**Formation energy and density of crystals of space group Pmmm**

For 16 crystals of space group Pmmm, the table gives the formation energy and density as calculated with SevenNet-0 using SevenNet. The mean atomic mass is derived from the formula alone.

| crystal | formation energy (eV/atom) | mean atomic mass (u) | density (g/cm³) |
|---|---|---|---|
| MnNi5CuPt | -0.021 | 75.9 | 10.66 |
| FeCoPdIr | 0.043 | 103.4 | 13.10 |
| MnFe2Ni5 | 0.007 | 57.5 | 8.52 |
| Nb4CN3 | -0.854 | 53.2 | 7.92 |
| Ce4CdCu2Au | -0.218 | 124.6 | 9.01 |
| TaCoRhRu | -0.313 | 111.0 | 13.14 |
| HfSiGe2O8 | -2.251 | 40.0 | 6.57 |
| ZrGe3O8 | -2.002 | 36.4 | 5.65 |
| Hf3GeO8 | -3.041 | 61.3 | 8.47 |
| Zr3GeO8 | -2.848 | 39.5 | 5.25 |
| Ba3HfF10 | -3.778 | 55.7 | 5.80 |
| ZrHfSi2O8 | -2.757 | 37.8 | 5.87 |
| Ti3GeO8 | -2.703 | 28.7 | 4.54 |
| ScGa2InN4 | -0.429 | 44.4 | 6.57 |
| NiCu7Ag2Pt2 | -0.012 | 92.5 | 11.51 |
| NiPtRhRu | 0.036 | 114.4 | 13.89 |

The density and the mean atomic mass mostly rise together across the table. FeCoPdIr has a higher density than Ce4CdCu2Au (13.10 g/cm³ against 9.01 g/cm³). Its mean atomic mass, at 103.4 u, is nevertheless lower than the 124.6 u of Ce4CdCu2Au. Despite heavier atoms, Ce4CdCu2Au has the lower density of the two. Its atoms take up more room, 23.0 Å³ per atom compared with 13.1 Å³ for FeCoPdIr, and density is mean atomic mass over volume per atom. A further exception: HfSiGe2O8 has a higher density than Ba3HfF10 (6.57 g/cm³ against 5.80 g/cm³), while the mean atomic mass of HfSiGe2O8 (40.0 u) is lower than that of Ba3HfF10 (55.7 u). Ba3HfF10 is less dense than HfSiGe2O8 although its atoms are heavier. The reason is the larger volume per atom, 16.0 Å³ against 10.1 Å³, since density is the mean atomic mass divided by the volume per atom. A mean density of 12.02 g/cm³ holds for the 3 crystals that contain platinum, and one of 7.72 g/cm³ for the others.